Sheets that contain sulfur: minimum direct gap, ionisation energy and electron affinity

The table below gives the minimum direct gap, ionisation energy and electron affinity of 6 sheets that contain sulfur. I calculated all values with rSCAN in VASP 6.6.1. I took the structures from an earlier relaxation with r2SCAN+D3(BJ).

| crystal | form | minimum direct gap (eV) | ionisation energy (eV) | electron affinity (eV) |
|---|---|---|---|---|
| W2SeS3 | 2 layers | 1.819 | 5.12 | 3.74 |
| Hf3Se5S | single layer | 1.859 | 6.05 | 4.99 |
| HfSeS | single layer | 1.244 | 6.22 | 5.02 |
| SnS2 | single layer | 2.218 | 7.15 | 5.19 |
| Hf2SnS6 | 2 layers | 1.854 | 6.95 | 5.60 |
| Hf2TiS6 | 2 layers | 0.835 | 6.54 | 5.71 |

As a tendency, the ionisation energy and the electron affinity rise together: the crystals whose ionisation energy is higher are mostly those whose electron affinity is larger. The tendency does not hold for SnS2 and Hf2TiS6. The ionisation energy is 7.15 eV for SnS2 and 6.54 eV for Hf2TiS6, so it is higher for SnS2, whereas the electron affinity of SnS2 (5.19 eV) is smaller than that of Hf2TiS6 (5.71 eV).

The ionisation energy is highest for SnS2 and lowest for W2SeS3, with values of 7.15 eV and 5.12 eV. The 3 crystals that contain selenium have a mean ionisation energy of 5.80 eV, and the others one of 6.88 eV.